**A table of point defects in crystals that contain vanadium with their defect formation energy, outward shift of the neighbours, maximum shift of a host atom and gap between filled and empty levels**

The table below lists the defect formation energy, outward shift of the neighbours, maximum shift of a host atom and gap between filled and empty levels of 7 point defects in crystals that contain vanadium, all calculated with PBE in VASP 6.6.1.

```
crystal,crystal structure,defect,defect formation energy (eV),mean outward shift of neighbours (Å),max. shift of a host atom (Å),gap between filled and empty levels (eV)
MgV2O6,C2/m,"V vacancy, cell of 26 atoms",10.7,-0.02,1.047,0.02
Hf2TiVO8,P2/m,"V-on-Hf antisite, cell of 24 atoms",3.6,-0.09,0.192,0.07
VBi2AsO8,I-4,"V-on-Bi antisite (site 2 of 2), cell of 24 atoms",-0.3,-0.05,0.188,0.33
Nb2VN3,Pmn2_1,"N vacancy (next to 4 Nb and 2 V), cell of 23 atoms",4.0,0.02,0.078,0.00
VSbC2,R3m,"Sb-on-V antisite, cell of 28 atoms",1.9,0.18,0.199,0.81
Ti2VGeO8,Cmm2,"Ge-on-Ti antisite (site 2 of 2), cell of 24 atoms",4.0,-0.04,0.051,0.00
V6PtSi,Pm-3,"Si vacancy, cell of 31 atoms",4.2,0.05,0.065,0.00
```

The defect formation energy and the gap between filled and empty levels tend to move in opposite directions: crystals with a higher defect formation energy usually have a smaller gap between filled and empty levels. The V vacancy in MgV2O6 and the N vacancy in Nb2VN3 go against the tendency. Although the defect formation energy of the V vacancy in MgV2O6 is higher (10.7 eV versus 4.0 eV), its gap between filled and empty levels is larger than that of the N vacancy in Nb2VN3 (0.02 eV versus 0.00 eV).

The defects are neutral, and their energies refer to atoms exchanged with the pure elements.